We calculated the band gaps of 11 crystals that contain antimony with HSE06, using VASP 6.6.1, and collect the results here. The structures used here come from an earlier relaxation with LDA. Only the mean atomic mass is not a calculated result. It is obtained from the chemical formula.

```
crystal	structure	mean atomic mass (u)	band gap (eV)
Al3SbN4	P-43m	32.3	0.00
GaIn2Sb2As	P3m1	103.0	0.00
SbAs3	R3m	86.6	0.00
GaBSbAs	R3m	69.3	0.00
GeBiSbTe4	I-4m2	130.5	0.00
Bi3SbTe5Se	Cm	146.6	0.38
GaInSbAs	P3m1	95.3	0.63
GaIn3Sb4	P-43m	112.7	0.67
AlGaSbAs	P3m1	73.3	1.10
AlSb	zinc blende	74.4	1.82
TaSbO5	Pm	54.7	3.15
```

We see no clear trend linking the band gap to the mean atomic mass in this set.

These calculations do not settle whether each crystal can be made. A few of them have so far been described only on paper.